**Computed mean nearest-neighbour distance, density and shear modulus across crystals that contain calcium**

I run PBEsol calculations in SIESTA 5.4.2 for 10 crystals that contain calcium, and the table shows the resulting mean nearest-neighbour distance, density and shear modulus. The mean atomic mass is taken from the formula, not from the calculations.

| crystal | structure | mean nearest-neighbour distance (Å) | density (g/cm³) | shear modulus (GPa) | mean atomic mass (u) |
|---|---|---|---|---|---|
| Ca2LaTaO6 | C2/m | 2.0994 | 5.850 | 46.57 | 50 |
| CaMg2Bi2 | P-3m1 | 3.0048 | 5.643 | 24.54 | 101 |
| CaSn3Se4 | Pm-3m | 2.9909 | 5.525 | 30.07 | 89 |
| Ca3BiN | Pm-3m | 2.6251 | 5.000 | 52.72 | 69 |
| CaSnSe2 | P4/mmm | 2.9734 | 4.991 | 29.72 | 79 |
| CaLiBi | half-Heusler | 3.1019 | 4.625 | 13.52 | 85 |
| Ca3SnSe4 | Pm-3m | 2.9580 | 4.450 | 32.09 | 69 |
| CaMg2Sb2 | P-3m1 | 2.9262 | 3.949 | 28.21 | 66 |
| SrCaNCl | R3m | 2.6068 | 3.596 | 36.78 | 44 |
| CaMg2As2 | P-3m1 | 2.7359 | 3.413 | 37.94 | 48 |

The shear modulus ranges from 13.52 GPa for CaLiBi up to 52.72 GPa for Ca3BiN. As a rule, though not a strict one, a crystal with a higher shear modulus has a smaller mean nearest-neighbour distance. Compare CaSn3Se4 with CaMg2Sb2. The shear modulus is 30.07 GPa for CaSn3Se4 and 28.21 GPa for CaMg2Sb2. The mean nearest-neighbour distance is 2.9909 Å and 2.9262 Å. So CaSn3Se4 has the higher shear modulus and yet the larger mean nearest-neighbour distance. Take CaMg2As2 37.94 GPa, CaMg2Sb2 28.21 GPa, CaMg2Bi2 24.54 GPa: one element moves down its group, and each step lowers the shear modulus.